**A table of band gaps for crystals of space group P3m1**

Using the unnamed code with HISS, the band gaps of 10 crystals of space group P3m1 were calculated, and they are listed in the following table. The calculations used crystal structures that had been relaxed beforehand with r2SCAN. The mean atomic mass is taken from the formula, so it is not an output of the calculations.

| crystal | mean atomic mass (u) | band gap (eV) |
|---|---|---|
| AlIn2P3 | 58.3 | 2.39 |
| Si7Ge5 | 46.6 | 1.26 |
| Al2GaInP4 | 45.3 | 2.33 |
| ZnMoN2 | 47.3 | 0.00 |
| Ga3InAs2N2 | 62.7 | 0.00 |
| Nb4MoCN4 | 53.6 | 0.00 |
| ZnCdSe2 | 83.9 | 2.07 |
| AlIn2Sb3 | 103.7 | 1.11 |
| AlGaSbAs | 73.3 | 0.63 |
| Ga3InAs2P2 | 67.0 | 1.23 |

For the 3 crystals that contain nitrogen, the mean band gap comes to 0.00 eV. The remaining crystals have a mean of 1.57 eV. In this table, the band gap and the mean atomic mass show no clear relation.